Calculated surface energy, ionisation energy and band gap of films that contain zinc

Calculations with LDA in Quantum ESPRESSO have given us the surface energy, ionisation energy and band gap of 13 films that contain zinc, which are set out in the table below.

```
crystal          crystal structure    film  surface energy (J/m²)  ionisation energy (eV)  band gap (eV)
LiZnSb(11-20)               P6_3mc   8.7 Å                    0.6                    4.21          0.627
BaZn2As2(010)                 Pnma   6.3 Å                    0.8                    4.25          0.514
Mg4ZnO5(001)                  Immm  22.1 Å                    2.5                    4.91          2.043
ZnHg4Te5(100)                 Imm2   4.5 Å                    0.2                    5.17          1.398
ZnTe(110)              zinc blende   6.4 Å                    0.5                    5.32          1.286
Mg3ZnS4(110)                P4/mmm   5.1 Å                    0.5                    5.68          1.947
Zn5TeSe4(11-20)                R3m   6.0 Å                    0.5                    5.70          1.701
ZnGeN2(100)                 Pna2_1  13.5 Å                    2.0                    5.73          1.087
Zn4CdSe5(100)                I-4m2   8.0 Å                    0.5                    5.76          1.578
ZnCdO2(11-20)                  R3m  10.0 Å                    0.9                    5.98          0.656
MgZn2S3(010)                    Cc   5.7 Å                    0.7                    6.01          2.531
Zn3SeS2(010)                    Cc   5.7 Å                    0.6                    6.06          2.097
ZnS(10-10)                wurtzite   6.5 Å                    0.6                    6.08          2.345
```

The highest surface energy in the table belongs to Mg4ZnO5(001) (2.5 J/m²), and the lowest to ZnHg4Te5(100) (0.2 J/m²). The surface energy and the band gap do not appear to be connected in any clear way for these crystals. Taking the mean surface energy separately, we obtain 0.4 J/m² for the 3 crystals that contain tellurium and 1.0 J/m² for all others.